Table of band gap on the k-point mesh and maximum atomic spin moment for crystals that contain calcium

This table covers band gap on the k-point mesh and maximum atomic spin moment for 8 crystals that contain calcium. The numbers come from calculations. They were run in VASP with r2SCAN. Before these calculations, the structures were relaxed. The method for that step was PBE+U. Zero stands for any gap under 0.1 eV.

| crystal | structure | gap on the k-point mesh (eV) | max. spin moment of an atom (μB) |
|---|---|---|---|
| Ca2ZrVO6 | P-1 | 0.4 | 0.96 |
| CaVNiO4 | Pmmn | 0.7 | 1.60 |
| CaNb2Cr2O9 | Aea2 | 1.1 | 2.91 |
| SrCaNi4O8 | Pmmn | 0.0 | 1.12 |
| CaMnB3O7 | Cmme | 0.5 | 3.75 |
| Ca3V2O5F2 | I4/mmm | 0.0 | 1.69 |
| CaMnInF7 | C2/c | 2.1 | 4.61 |
| Ca3ScMnO6 | C2/c | 0.9 | 3.63 |

The maximum atomic spin moment tends to follow the band gap on the k-point mesh. Crystals whose band gap on the k-point mesh is larger mostly have a maximum atomic spin moment that is larger. CaNb2Cr2O9 and CaMnB3O7 break this trend. CaNb2Cr2O9 has the larger band gap on the k-point mesh of the two, 1.1 eV against 0.5 eV. Yet its maximum atomic spin moment is smaller: 2.91 μB against 3.75 μB. CaMnInF7 has the largest maximum atomic spin moment in the table, at 4.61 μB. Ca2ZrVO6 has the smallest, at 0.96 μB.